**The band gap and electron affinity of films that contain silicon from calculation**

Every value in the table below is a calculated one: VASP was used with PBE to obtain the band gap and electron affinity of 13 films that contain silicon.

| crystal | crystal structure | film | band gap (eV) | electron affinity (eV) |
|---|---|---|---|---|
| SiC(10-10) | wurtzite | 5.4 Å, H-capped | 3.440 | 1.62 |
| Y2Si2SO6(110) | – | 11 Å, S at the surface | 4.212 | 2.41 |
| Si2Sn(110) | Imma | 3.9 Å, H-capped | 2.986 | 2.77 |
| MgSiN2(110) | I-42d | 8.2 Å | 2.454 | 2.83 |
| SiCO4(010) | Cc | 7.8 Å | 5.638 | 2.87 |
| MgSiO3(11-20) | R-3 | 4.8 Å | 3.613 | 3.03 |
| SiGe5(100) | Imm2 | 4.0 Å, H-capped | 1.864 | 3.12 |
| TiSiC2(11-20) | P3m1 | 8.1 Å | 0.996 | 3.33 |
| SiGePbC(11-20) | R3m | 3.9 Å | 0.824 | 3.90 |
| SnGeSiC(11-20) | R3m | 3.8 Å | 0.833 | 4.02 |
| SiSnSeO3(100) | – | 9 Å, Se at the surface | 0.466 | 4.68 |
| SiGeO4(010) | Cc | 13.3 Å | 1.326 | 5.46 |
| Ga2SiGeO7(010) | Cm | 4.1 Å | 0.557 | 5.58 |

The electron affinity is largest for Ga2SiGeO7(010) (5.58 eV) and smallest for SiC(10-10) (1.62 eV). A larger band gap and a smaller electron affinity tend to go together in these crystals, even if not every crystal fits the pattern.

Look at SiCO4(010) and SiC(10-10) to see that the rule is not strict: SiCO4(010) has a larger band gap (5.638 eV against 3.440 eV), but a larger electron affinity (2.87 eV against 1.62 eV). Comparing SiGeO4(010) with SiGePbC(11-20) gives another counterexample. The band gap of SiGeO4(010), at 1.326 eV, is larger than the 0.824 eV of SiGePbC(11-20), whereas its electron affinity, at 5.46 eV, is larger than the 3.90 eV found for SiGePbC(11-20). The mean electron affinity is 4.42 eV for the 5 crystals that contain germanium and 2.94 eV for all other crystals in the table.